The table below lists the mean nearest-neighbour distance and surface energy of 11 films that contain bromine, and every value in it was calculated with PET-MAD-S 1.6 in UPET 0.3.1.

| crystal | crystal structure | film | mean nearest-neighbour distance (Å) | surface energy (J/m²) |
|---|---|---|---|---|
| CaBr2(001) | Pnnm | 8.6 Å | 2.798 | 0.37 |
| Cs3RbI2Br2(10-10) | R-3m | 4.5 Å | 3.445 | 0.19 |
| ZrBrCl(100) | P4/nmm | 9.3 Å | 2.577 | -0.44 |
| CsLiBr2(100) | P4/nmm | 15.7 Å | 2.800 | 0.19 |
| LiCuBrCl(11-20) | P3m1 | 9.7 Å | 2.315 | 0.12 |
| AgBr(11-20) | wurtzite | 13.1 Å | 2.635 | 0.09 |
| LiAg3Br4(010) | C2/m | 6.1 Å | 2.674 | 0.36 |
| CsPbBr3(010) | Pnma | 7.0 Å | 2.995 | 0.20 |
| LaSeBr(010) | Pnma | 9.0 Å | 2.912 | 0.31 |
| CdBiS2Br(010) | C2/m | 8.0 Å | 2.606 | 0.35 |
| Cs2SeBr6(111) | Fm-3m | 6.2 Å | 2.848 | 0.09 |

If we sort the table by surface energy, CaBr2(001) comes out on top with 0.37 J/m², and ZrBrCl(100) sits at the bottom with -0.44 J/m². Sorting the table by mean nearest-neighbour distance leaves the values of surface energy in no recognisable order, so the two appear unrelated in this set. ZrBrCl(100) and CdBiS2Br(010) are close in mean nearest-neighbour distance, at 2.577 Å and 2.606 Å, but they differ clearly in surface energy, which is -0.44 J/m² for ZrBrCl(100) and 0.35 J/m² for CdBiS2Br(010).